Here are 9 point defects in crystals that contain hydrogen. For each one the table gives the maximum atomic spin moment and maximum gap near the Fermi level. These are calculated values, from r2SCAN runs in GPAW 26.7.0.

```
crystal   crystal structure                            defect  max. spin moment of an atom (μB)  max. gap near the Fermi level (eV)
Na2PHO4                P2_1        Cl-doped, cell of 32 atoms                              0.26                                 1.8
KVH3       cubic perovskite        Mo-doped, cell of 40 atoms                              2.53                                 1.8
CaH2                   Pnma  F interstitial, cell of 25 atoms                              0.06                                 1.9
SrCaOsH6              F-43m        Re-doped, cell of 36 atoms                              0.77                                 2.1
MgH2                 rutile       H vacancy, cell of 47 atoms                              0.03                                 2.2
CsCaH3     cubic perovskite       H vacancy, cell of 39 atoms                              0.03                                 2.6
Mg2OsH6               Fm-3m        Na-doped, cell of 72 atoms                              0.17                                 3.6
NaLi3H4               Pm-3m      Na vacancy, cell of 31 atoms                              0.02                                 4.1
NaH               rock salt      Na vacancy, cell of 53 atoms                              0.02                                 4.4
```

Crystals with a larger maximum gap near the Fermi level tend to have a smaller maximum atomic spin moment. The rule is not strict. Na-doped Mg2OsH6 and the H vacancy in MgH2 break the pattern. With 3.6 eV against 2.2 eV, Na-doped Mg2OsH6 has the larger maximum gap near the Fermi level. Its maximum atomic spin moment of 0.17 μB is larger than the 0.03 μB of the H vacancy in MgH2.